# Table of formation energy and volume per atom for crystals that contain aluminium

The table lists the formation energy and volume per atom of 11 crystals that contain aluminium, calculated with PBEsol in Quantum ESPRESSO 7.5.

| crystal | formation energy (eV/atom) | volume per atom (Å³) |
|---|---|---|
| Y5AlP6 (P-6m2) | -1.130 | 25.96 |
| AlSb (Cm) | 0.136 | 24.26 |
| Al2GaAs2N (I-4m2) | -0.451 | 17.64 |
| Al4AsP3 (R-3m) | -0.335 | 16.50 |
| Ti2AlCu (Pmmm) | -0.246 | 14.69 |
| ScAlGaInN4 (Pm) | -0.894 | 12.80 |
| AlBAsN (Pmc2_1) | -0.465 | 12.39 |
| Al2SeO2 (I4/mmm) | -1.892 | 12.28 |
| YSc2AlN4 (C2) | -1.715 | 11.35 |
| AlAuO2 (P6_3/mmc) | -1.941 | 11.10 |
| Sc4AlN5 (R-3m) | -1.916 | 10.58 |

At the upper end of the range of formation energy lies AlSb with 0.136 eV/atom. At the lower end lies AlAuO2 with -1.941 eV/atom. A tendency is seen for the volume per atom to be larger where the formation energy is higher. An exception to this tendency is Ti2AlCu: its formation energy is higher than that of Y5AlP6 (-0.246 eV/atom against -1.130 eV/atom), yet its volume per atom is smaller (14.69 Å³ against 25.96 Å³).